**Estimated Vickers hardness, longitudinal speed of sound and minimum optical phonon frequency for a set of crystals of space group Cm that contain arsenic**

The table lists the estimated Vickers hardness, longitudinal speed of sound and minimum optical phonon frequency of 11 crystals of space group Cm that contain arsenic. All values were calculated with PET-OMat-S in UPET.

```
crystal      estimated Vickers hardness (GPa)  longitudinal speed of sound (km/s)  min. optical phonon at Γ (cm⁻¹)
Ga6AsN5                                  11.3                                 6.3                             72.9
Al4As2PN                                  7.4                                 6.7                             75.6
Al4Ga4As3P5                               6.7                                 6.0                             62.7
Al2GaAs2P                                 6.3                                 5.8                             85.1
Al4InAs2P3                                6.0                                 6.1                             59.8
AlGa4As5                                  5.9                                 4.9                             67.3
GaIn2As2N                                 5.1                                 4.4                             60.2
GaIn2AsP2                                 4.8                                 4.6                             44.2
Al2In3As4P                                4.7                                 4.6                             50.0
GaIn2SbAs2                                3.8                                 3.9                             46.2
In6SbAs5                                  3.5                                 3.8                             31.5
```

The longitudinal speed of sound and the estimated Vickers hardness tend to rise together. A higher longitudinal speed of sound mostly goes with a higher estimated Vickers hardness. One exception is Al2In3As4P. It has a higher longitudinal speed of sound than GaIn2As2N (4.6 km/s against 4.4 km/s), but a lower estimated Vickers hardness (4.7 GPa against 5.1 GPa).

Split the table into the 6 crystals that contain indium and the rest. The mean longitudinal speed of sound is 4.6 km/s for the first group and 5.9 km/s for the second. The longitudinal speed of sound is highest for Al4As2PN (6.7 km/s) and lowest for In6SbAs5 (3.8 km/s).